Using CP2K 2026.2 at the PBE+D3(BJ) level, we obtain the effective hole mass, effective electron mass and band gap for 7 crystals that contain phosphorus. The table below summarizes them. Before these calculations, we relax the crystal structures with r2SCAN. The column of mean atomic masses follows from the formulas and owes nothing to the calculations.

| crystal | hole mass (mₑ) | electron mass (mₑ) | band gap (eV) | mean atomic mass (u) |
|---|---|---|---|---|
| GeP2H5CI3 (Amm2) | 0.97 | 0.345 | 1.0 | 44 |
| SnP2H5CI3 (Amm2) | 0.80 | 0.279 | 1.1 | 48 |
| PbP2H5CI3 (Amm2) | 0.73 | 0.255 | 0.8 | 56 |
| AlGaInAsP2 (Cm) | 0.19 | 0.102 | 1.0 | 58 |
| AlGa2In3As2P4 (Cm) | 0.14 | 0.066 | 0.7 | 65 |
| NaSrIn3P4 (P-43m) | 0.16 | 0.048 | 0.3 | 64 |
| GaIn2AsP2 (Cm) | 0.08 | 0.035 | 0.4 | 73 |

For the band gap, SnP2H5CI3 marks the upper end of the table at 1.1 eV, and NaSrIn3P4 marks the lower end at 0.3 eV. Crystals with a larger effective electron mass mostly have a larger band gap as well.

One exception concerns GeP2H5CI3 and SnP2H5CI3: GeP2H5CI3 has the larger effective electron mass, 0.345 mₑ compared with 0.279 mₑ, but its band gap, 1.0 eV, is smaller than the 1.1 eV of SnP2H5CI3. We find no steady trend in the band gap when a single element moves down its group: GeP2H5CI3 1.0 eV, SnP2H5CI3 1.1 eV, PbP2H5CI3 0.8 eV. A mean band gap of 0.6 eV characterizes the 4 crystals that contain indium, compared with 1.0 eV for the others. Measured band gaps usually exceed those that PBE+D3(BJ) gives.